Given: the band gap, volume per atom and density of 12 crystals that contain phosphorus, as calculated with r2SCAN in VASP. The mean atomic mass is not a calculated result. It follows from the formula.

| crystal | band gap (eV) | volume per atom (Å³) | mean atomic mass (u) | density (g/cm³) |
|---|---|---|---|---|
| Sr4Bi2PN (Amm2) | 0.0 | 30.972 | 101.68 | 5.5 |
| In7Sb2P5 (R3m) | 0.0 | 28.290 | 85.87 | 5.0 |
| Zn3TlAs2P (P-6m2) | 0.0 | 21.674 | 83.05 | 6.4 |
| Sc3Ir2RuP3 (Amm2) | 0.0 | 15.069 | 79.26 | 8.7 |
| AlIn3SbAsP2 (Ima2) | 0.5 | 27.211 | 78.76 | 4.8 |
| AlGaIn2As3P (Cm) | 0.9 | 24.815 | 72.76 | 4.9 |
| BaMg2AsP (P3m1) | 1.4 | 25.994 | 58.37 | 3.7 |
| SrZn2P2 (P-3m1) | 1.1 | 20.511 | 56.07 | 4.5 |
| Ga5AsP3N (R3m) | 0.0 | 18.923 | 53.05 | 4.7 |
| AlGaInP3 (P3m1) | 1.5 | 22.079 | 50.74 | 3.8 |
| V4P2O (P-6m2) | 0.0 | 12.960 | 40.24 | 5.2 |
| Al5As2P2N (R3m) | 0.4 | 19.235 | 36.07 | 3.1 |

At 8.7 g/cm³, the density of Sc3Ir2RuP3 is the highest. At 3.1 g/cm³, that of Al5As2P2N is the lowest. Where the band gap is larger, the density tends to be lower. The tendency does not hold for SrZn2P2 against Al5As2P2N. With a band gap of 1.1 eV against 0.4 eV, SrZn2P2 still has a density of 4.5 g/cm³, which is higher than the 3.1 g/cm³ of Al5As2P2N. Averaged over the 4 crystals that contain aluminium, the density is 4.2 g/cm³, against 5.5 g/cm³ for the others.